# Table of minimum optical phonon frequency and elastic constant C13 for crystals that contain carbon

We calculated the minimum optical phonon frequency and elastic constant C13 of 15 crystals that contain carbon. The method was PBE, and the program was the unnamed code.

```json
[
  {"crystal": "GeSnC14 (P-42m)", "min. optical phonon at Γ (cm⁻¹)": 197, "C13 (GPa)": 145},
  {"crystal": "Si3C (P-4m2)", "min. optical phonon at Γ (cm⁻¹)": 189, "C13 (GPa)": 84},
  {"crystal": "SiPbC2 (P3m1)", "min. optical phonon at Γ (cm⁻¹)": 137, "C13 (GPa)": 47},
  {"crystal": "Si9C (I-4m2)", "min. optical phonon at Γ (cm⁻¹)": 106, "C13 (GPa)": 64},
  {"crystal": "Si14GeC (P-42m)", "min. optical phonon at Γ (cm⁻¹)": 104, "C13 (GPa)": 61},
  {"crystal": "Nb5C2N3 (R-3m)", "min. optical phonon at Γ (cm⁻¹)": 90, "C13 (GPa)": 208},
  {"crystal": "GeSn2C (P-4m2)", "min. optical phonon at Γ (cm⁻¹)": 70, "C13 (GPa)": 49},
  {"crystal": "HfNbAlC (P-3m1)", "min. optical phonon at Γ (cm⁻¹)": 67, "C13 (GPa)": 87},
  {"crystal": "Ti3Al2W3C4 (P-3m1)", "min. optical phonon at Γ (cm⁻¹)": 56, "C13 (GPa)": 120},
  {"crystal": "TaSiC2 (P3m1)", "min. optical phonon at Γ (cm⁻¹)": 53, "C13 (GPa)": 121},
  {"crystal": "TaC (P6_3mc)", "min. optical phonon at Γ (cm⁻¹)": 49, "C13 (GPa)": 191},
  {"crystal": "Ge2Sn3C (P3m1)", "min. optical phonon at Γ (cm⁻¹)": 41, "C13 (GPa)": 29},
  {"crystal": "ZrSiC2 (P3m1)", "min. optical phonon at Γ (cm⁻¹)": 31, "C13 (GPa)": 97},
  {"crystal": "ZrZnAgC2 (I-4m2)", "min. optical phonon at Γ (cm⁻¹)": 31, "C13 (GPa)": 55},
  {"crystal": "AlW3C2 (P6_3/mmc)", "min. optical phonon at Γ (cm⁻¹)": 29, "C13 (GPa)": 177}
]
```

The minimum optical phonon frequency does not follow the elastic constant C13 in any clear way here. Nb5C2N3 has the highest elastic constant C13 in the table, 208 GPa. Ge2Sn3C has the lowest, 29 GPa.

These calculations do not show whether all of these crystals can be made. Some of them exist only on paper.